Listed here are 9 crystals of space group P-31m with their lattice parameter c, mean nearest-neighbour distance and minimum direct gap. All values were calculated with r2SCAN+D3(BJ) in VASP 6.6.1.

| crystal | c (Å) | mean nearest-neighbour distance (Å) | minimum direct gap (eV) |
|---|---|---|---|
| AlSnTe3 | 7.3255 | 2.77 | 1.1 |
| InSiTe3 | 7.2172 | 2.57 | 1.0 |
| AlGeTe3 | 7.1613 | 2.59 | 1.5 |
| ScSiTe3 | 7.1559 | 2.56 | 1.2 |
| GeSn2Se6 | 6.2166 | 2.61 | 1.0 |
| Zr2PtS6 | 5.9616 | 2.46 | 1.6 |
| HfPt2S6 | 5.8885 | 2.42 | 1.4 |
| MgCd2Cl6 | 5.8180 | 2.54 | 4.6 |
| Pt2SnS6 | 5.6767 | 2.41 | 1.5 |

At 7.3255 Å, the lattice parameter c of AlSnTe3 is the largest in the table, while Pt2SnS6 has the smallest, 5.6767 Å. Where the mean nearest-neighbour distance is larger, the lattice parameter c is in most cases larger too. Compared with InSiTe3, GeSn2Se6 has the larger mean nearest-neighbour distance (2.61 Å against 2.57 Å), but its lattice parameter c, 6.2166 Å, is smaller than the 7.2172 Å of InSiTe3. Taking only the 4 crystals that contain tellurium, the mean lattice parameter c comes to 7.2150 Å. The remaining crystals give 5.9123 Å.